In the following table, 16 crystals that contain silicon are compared by their shear modulus, transverse speed of sound and band gap. These values come from calculations with r2SCAN+rVV10 in VASP 6.6.1.

```
crystal             shear modulus (GPa)  transverse speed of sound (km/s)  band gap (eV)
SiC (zinc blende)                   204                             7.947            1.7
Si5C3 (P-43m)                       133                             6.736            0.0
CrSi2 (I4/mmm)                      193                             6.112            0.0
CrSi2 (P6_422)                      179                             5.872            0.6
MoSi2 (P6_222)                      167                             5.128            0.1
Si5Ge2C (P-42m)                      77                             4.698            0.0
Si3Ge (P-4m2)                        66                             4.575            0.5
TiSiC2 (P-4m2)                       70                             4.444            0.8
Si5Ge3 (P-43m)                       64                             4.240            0.7
TaSi2 (P6_222)                      159                             4.170            0.0
TaSi2 (I4/mmm)                      156                             4.146            0.0
SiGe (zinc blende)                   64                             4.021            0.7
ZrSiO4 (I-4m2)                       63                             3.757            3.8
SiGe3 (P-4m2)                        59                             3.574            0.6
SiGe7 (P-43m)                        57                             3.396            0.5
SiGeSn2 (P-4m2)                      39                             2.785            0.3
```

The shear modulus and the transverse speed of sound seem to follow each other: in most cases, a crystal with a higher shear modulus also has a higher transverse speed of sound. TaSi2 (I4/mmm) and Si3Ge go against this tendency. TaSi2 (I4/mmm) has the higher shear modulus of the two (156 GPa against 66 GPa), but its transverse speed of sound (4.146 km/s) is lower than that of Si3Ge (4.575 km/s). The transverse speed of sound ranges from 2.785 km/s for SiGeSn2 up to 7.947 km/s for SiC.